**Crystals of space group I4_122, mean nearest-neighbour distance, band gap and formation energy**

For 6 crystals of space group I4_122 I ran r2SCAN calculations in VASP to get the mean nearest-neighbour distance, band gap and formation energy. The values are in the table.

| crystal | mean nearest-neighbour distance (Å) | band gap (eV) | formation energy (eV/atom) |
|---|---|---|---|
| PdPtS2 | 2.3243 | 0.161 | -0.5116 |
| CdBi2 | 2.9956 | 0.000 | 0.0478 |
| HgAs2 | 2.5448 | 0.000 | 0.0250 |
| NiCuO2 | 1.8879 | 0.000 | -0.9106 |
| CdP2 | 2.3444 | 0.980 | -0.1754 |
| CdAs2 | 2.5374 | 0.615 | -0.1516 |

CdBi2 has the largest mean nearest-neighbour distance in the table (2.9956 Å), and NiCuO2 has the smallest mean nearest-neighbour distance (1.8879 Å). Sorted by the mean nearest-neighbour distance, the crystals stand in exactly the same order as sorted by the formation energy.